### Band gap, effective electron mass and effective hole mass computed for single layers

Listed below are 6 single layers with their band gap, effective electron mass and effective hole mass, as calculated with vdW-DF-cx in SIESTA. The geometries used here came from an earlier relaxation with rev-vdW-DF2.

| crystal | band gap (eV) | electron mass (mₑ) | hole mass (mₑ) |
|---|---|---|---|
| MoO3 | 1.54 | 0.589 | 1.19 |
| AlTlBr4 | 2.72 | 0.590 | 0.64 |
| In2BrCl | 2.52 | 0.338 | 0.60 |
| WMoTe4 | 1.11 | 0.441 | 0.54 |
| W2TeSe3 | 1.50 | 0.450 | 0.51 |
| CrSiTe3 | 0.54 | 0.621 | 0.27 |

No crystal in the table exceeded MoO3 in effective hole mass, which came to 1.19 mₑ, and none fell below CrSiTe3, at 0.27 mₑ. Crystals with a larger band gap tended to have a larger effective hole mass as well. Not every crystal followed this tendency. AlTlBr4, with a band gap of 2.72 eV, had a larger band gap than MoO3 (1.54 eV), yet its effective hole mass of 0.64 mₑ was smaller than the 1.19 mₑ of MoO3. Taken separately, the 3 crystals that contain tellurium averaged 0.44 mₑ in effective hole mass, while the others averaged 0.81 mₑ.